Density of states near the Fermi level and defect formation energy of point defects in crystals that contain tellurium

The table below lists the density of states near the Fermi level and defect formation energy of 8 point defects in crystals that contain tellurium, all calculated with r2SCAN+rVV10 in VASP.

| crystal | crystal structure | defect | DOS within 0.4 eV of the Fermi level (states/eV per atom) | defect formation energy (eV) |
|---|---|---|---|---|
| PtTe | R-3m | O interstitial, cell of 29 atoms | 0.412 | -0.4 |
| FeTe | P4/nmm | Fe interstitial, cell of 33 atoms | 0.553 | 0.0 |
| GaGe3BiTe6 | R3m | Cu interstitial, cell of 34 atoms | 0.295 | 0.5 |
| ReMo3Te8 | Pmm2 | Te vacancy (site 4 of 4), cell of 23 atoms | 0.350 | 2.9 |
| W2Mo2Te7Se | Pm | W vacancy (next to 1 Se, 5 Te and 2 W), cell of 23 atoms | 0.391 | 1.6 |
| TiMoTe4 | P-6m2 | Li interstitial, cell of 25 atoms | 0.358 | -1.2 |
| ZrMoTe2Se2 | Pm | Mo vacancy, cell of 23 atoms | 0.579 | 3.3 |
| ZrMoTe4 | P2_1/m | Te vacancy (site 4 of 4), cell of 23 atoms | 0.407 | 2.1 |

Between the density of states near the Fermi level and the defect formation energy there is no clear relation in this table. In density of states near the Fermi level, the O interstitial in PtTe and the Te vacancy in ZrMoTe4 hardly differ (0.412 states/eV per atom against 0.407 states/eV per atom). In defect formation energy, however, they are well apart, at -0.4 eV and 2.1 eV. The 5 crystals that contain molybdenum have a mean defect formation energy of 1.7 eV, compared with 0.0 eV for the rest. Each defect is neutral, and its energy is given for atoms exchanged with the pure elements.